## Results for the density and volume per atom of crystals that contain hydrogen

For 10 crystals that contain hydrogen, the density and volume per atom were computed at the PBE level with GPAW. The values are given in the table. Values of the mean atomic mass were taken from the formula of each crystal rather than from the calculations.

| crystal | structure | density (g/cm³) | volume per atom (Å³) | mean atomic mass (u) |
|---|---|---|---|---|
| Al2GaH9 | P-3m1 | 1.8 | 10.4 | 11.1 |
| CaH2 | Pnma | 2.0 | 11.9 | 14.0 |
| NaHO | Pbcm | 2.2 | 10.1 | 13.3 |
| In2H2Cl3F | Fmmm | 3.3 | 22.6 | 44.6 |
| In2H2ClF3 | Fmmm | 3.6 | 18.5 | 40.5 |
| BaYSiH | P-6m2 | 4.2 | 25.2 | 63.8 |
| Ba2HCl2F | P-4m2 | 4.2 | 24.0 | 60.9 |
| AlTlH4 | I-4m2 | 4.2 | 15.4 | 39.2 |
| SnH2 | fluorite | 5.2 | 12.9 | 40.2 |
| CdH2 | fluorite | 5.7 | 11.0 | 38.1 |

Of the crystals listed, BaYSiH had the largest volume per atom (25.2 Å³) and NaHO the smallest (10.1 Å³). The data showed a general tendency for the volume per atom to be larger where the mean atomic mass was higher.

The tendency did not hold for NaHO compared with Al2GaH9: with a higher mean atomic mass (13.3 u against 11.1 u), NaHO had a smaller volume per atom, 10.1 Å³ against 10.4 Å³. Grouping the crystals showed a mean volume per atom of 21.7 Å³ for the 3 that contain chlorine, against 13.8 Å³ for all others.